### Results for crystals of space group P-4m2 that contain sulfur: elastic constant C33 and lattice parameter a

We calculated the elastic constant C33 and lattice parameter a of 6 crystals of space group P-4m2 that contain sulfur with PBE, using the unnamed code, and the results are given below.

\begin{tabular}{lrr}
\hline
crystal & C33 (GPa) & a (Å) \\
\hline
CuHgTeS & 76.5 & 4.0419 \\
MnHgS2 & 66.4 & 4.1008 \\
CdHgS2 & 63.4 & 4.2185 \\
ZnHgTeS & 62.8 & 4.2721 \\
MgHgS2 & 61.6 & 4.1557 \\
CdHgTeS & 52.0 & 4.4587 \\
\hline
\end{tabular}

As a tendency, crystals with a larger lattice parameter a showed a lower elastic constant C33. One exception was CdHgS2: its lattice parameter a was larger than that of MgHgS2 (4.2185 Å against 4.1557 Å), yet its elastic constant C33 was higher (63.4 GPa against 61.6 GPa). Of all entries, the elastic constant C33 was highest for CuHgTeS (76.5 GPa) and lowest for CdHgTeS (52.0 GPa). Calculations of this kind do not tell whether every crystal here can be made. Some of them exist only on paper.